Mean nearest-neighbour distance and net spin moment per atom of films that contain sulfur

Table entries give the mean nearest-neighbour distance and net spin moment per atom for 6 films that contain sulfur. These values come from PBE calculations carried out in SIESTA.

| crystal | crystal structure | film | mean nearest-neighbour distance (Å) | net moment per atom (μB) |
|---|---|---|---|---|
| MgMnS2(010) | Cm | 5.5 Å | 2.42 | 1.250 |
| V2SeS(11-20) | – | 7 Å, S at the surface | 2.43 | 1.211 |
| KCrS2(11-20) | R-3m | 7.2 Å | 2.54 | 0.750 |
| Cr5S4O6(001) | – | 7 Å, S at the surface | 1.89 | 0.667 |
| KMnS2(001) | C2/c | 12.2 Å | 2.46 | 0.600 |
| V2SO3(100) | – | 9 Å, S at the surface | 1.92 | 0.334 |

The net spin moment per atom ranges from 0.334 μB for V2SO3(100) to 1.250 μB for MgMnS2(010). There is no discernible relation between the mean nearest-neighbour distance and the net spin moment per atom in these data.